Crystals that contain gallium: formation energy and minimum direct gap

What this table holds is the formation energy and minimum direct gap of 7 crystals that contain gallium. None of it is measured: every value comes from PBEsol calculations run in VASP.

\begin{tabular}{lrrr}
\hline
crystal & structure & formation energy (eV/atom) & minimum direct gap (eV) \\
\hline
GaIn4BN6 & P3 & -0.15 & 0.28 \\
GaIn4BP6 & Cm & -0.10 & 0.41 \\
Ga2BAs2P & Imm2 & -0.15 & 0.50 \\
YGa4N5 & R-3m & -0.43 & 0.69 \\
Sr3NbGaO7 & I4mm & -2.80 & 1.03 \\
YSc2GaN4 & R-3m & -1.49 & 1.36 \\
GaAlP2 & Ima2 & -0.49 & 1.46 \\
\hline
\end{tabular}

On the whole, the higher the formation energy, the smaller the minimum direct gap, as a rule rather than without fail. The tendency does not hold for every pair. GaAlP2 has the higher formation energy (−0.49 eV/atom against −2.80 eV/atom for Sr3NbGaO7), yet its minimum direct gap of 1.46 eV is larger than that of Sr3NbGaO7, at 1.03 eV. Of all the crystals here, the formation energy is highest for GaIn4BP6 (−0.10 eV/atom) and lowest for Sr3NbGaO7 (−2.80 eV/atom). Of the crystals here, 3 contain boron. Their mean formation energy is −0.13 eV/atom, against −1.30 eV/atom for the others.